## Computed maximum zone-centre phonon frequency without LO shift and Debye temperature of crystals of space group Cm

We calculated the maximum zone-centre phonon frequency without LO shift and Debye temperature of 10 crystals of space group Cm with PET-OMAD-S. The calculations were run in UPET, and the results are collected in the table below.

```
crystal      max. phonon at Γ, no LO shift (cm⁻¹)  elastic Debye temperature (K)
Y3Al3In2N8                                 663.48                            564
HfSiC2                                     817.83                            320
ZrSi2Ge2C                                  816.26                            303
AlIn5As6                                   322.02                            244
SnPb4Te2Se3                                145.72                            169
AlIn2BAs4                                  524.38                            295
Hf2TaVC2                                   665.09                            359
Ga7Sb4As3                                  244.35                            265
TaNbBi2                                    213.19                            216
Mg4Te3S                                    302.94                            198
```

Of the crystals listed, HfSiC2 has the highest maximum zone-centre phonon frequency without LO shift, at 817.83 cm⁻¹, and SnPb4Te2Se3 has the lowest maximum zone-centre phonon frequency without LO shift, at 145.72 cm⁻¹. The maximum zone-centre phonon frequency without LO shift and the Debye temperature tend to go together here. Where the maximum zone-centre phonon frequency without LO shift is higher, the Debye temperature is mostly higher as well.

Compare HfSiC2 with Y3Al3In2N8: the maximum zone-centre phonon frequency without LO shift of HfSiC2 is higher (817.83 cm⁻¹ against 663.48 cm⁻¹), while its Debye temperature is lower (320 K against 564 K). This runs against the tendency. For the 3 crystals that contain carbon, the mean maximum zone-centre phonon frequency without LO shift comes to 766.39 cm⁻¹. The remaining crystals give a mean of 345.15 cm⁻¹. A similar maximum zone-centre phonon frequency without LO shift does not guarantee a similar Debye temperature. For Y3Al3In2N8 and Hf2TaVC2 the maximum zone-centre phonon frequency without LO shift is 663.48 cm⁻¹ and 665.09 cm⁻¹, while the Debye temperature is 564 K and 359 K.